The density and lattice parameter b of 10 crystals of space group Pmmm that contain nitrogen follow, all computed in VASP 6.6.1 with r2SCAN.

| crystal | density (g/cm³) | b (Å) |
|---|---|---|
| ZrHf2RuN4 | 11.14 | 4.54 |
| HfTi3C2N2 | 7.43 | 4.34 |
| Zr2CN | 6.87 | 4.65 |
| Ti2NbN3 | 6.41 | 4.31 |
| Y3InN4 | 6.39 | 4.87 |
| Y3ScIn2N6 | 6.38 | 4.76 |
| YAl2InN4 | 5.72 | 4.54 |
| Al3InN4 | 5.53 | 4.25 |
| Sc3InN4 | 5.38 | 4.56 |
| YScAl2N4 | 4.59 | 4.46 |

The highest density belongs to ZrHf2RuN4 (11.14 g/cm³), the lowest to YScAl2N4 (4.59 g/cm³). Sorted by lattice parameter b, the crystals show no clear pattern in density.

The density of ZrHf2RuN4, 11.14 g/cm³, differs clearly from that of Sc3InN4, 5.38 g/cm³, although their lattice parameters b are close (4.54 Å and 4.56 Å). Averaged over the 3 crystals that contain aluminium, the density is 5.28 g/cm³. The others average 7.14 g/cm³.